The table brings together 11 films that contain aluminium and their surface energy and mean nearest-neighbour distance, every figure the result of a calculation with MACE-MPA-0, run in MACE 0.3.16.

\begin{tabular}{lrrrr}
\hline
crystal & crystal structure & film & surface energy (J/m²) & mean nearest-neighbour distance (Å) \\
\hline
AlAuO2(11-20) & P6\_3/mmc & 4.4 Å & 1.24 & 1.885 \\
AlGaAsN(11-20) & P3m1 & 3.5 Å & 0.36 & 1.983 \\
AlN(001) & rock salt & 14.2 Å & 1.27 & 2.007 \\
Al2Se3(010) & Cc & 13.4 Å & 0.41 & 2.374 \\
AlNi(10-10) & R-3m & 4.7 Å & 1.43 & 2.401 \\
GaAlAs2(11-20) & R3m & 10.1 Å & 0.62 & 2.456 \\
AlCoAg(110) & I4mm & 6.1 Å & 1.43 & 2.495 \\
Al2CuAg(11-20) & R3m & 5.8 Å & 0.93 & 2.566 \\
Al4Cu3(100) & C2/m & 8.7 Å & 0.95 & 2.595 \\
TiAl5AgW2(010) & Fmm2 & 6.7 Å & 2.03 & 2.621 \\
Al4Ag3(11-20) & R3m & 4.4 Å & 0.84 & 2.627 \\
\hline
\end{tabular}

TiAl5AgW2(010) has the highest surface energy in the table, 2.03 J/m², and AlGaAsN(11-20) the lowest surface energy, 0.36 J/m². Plotting the surface energy against the mean nearest-neighbour distance for these crystals would give a scatter with no clear trend.